# Calculated longitudinal speed of sound, Young's modulus, Poisson's ratio and Debye temperature of crystals of space group R-3m that contain gallium

The table below lists the longitudinal speed of sound, Young's modulus, Poisson's ratio and Debye temperature of 6 crystals of space group R-3m that contain gallium, calculated with PBE in VASP.

```
crystal  longitudinal speed of sound (km/s)  Young's modulus (GPa)  Poisson's ratio  elastic Debye temperature (K)
GaAlN2                                8.874                 396.23            0.214                         844.26
Sc3GaN4                               8.465                 284.47            0.262                         713.44
ScGaN2                                7.606                 236.14            0.304                         610.09
GaP                                   5.846                 120.93            0.210                         422.66
GaAs                                  4.615                  92.74            0.221                         314.91
AlGa                                  4.051                  31.44            0.414                         202.29
```

Every crystal occupies the same position whether the table is sorted by Young's modulus or by Debye temperature. Of the crystals listed, GaAlN2 has the highest Young's modulus (396.23 GPa) and AlGa the lowest (31.44 GPa).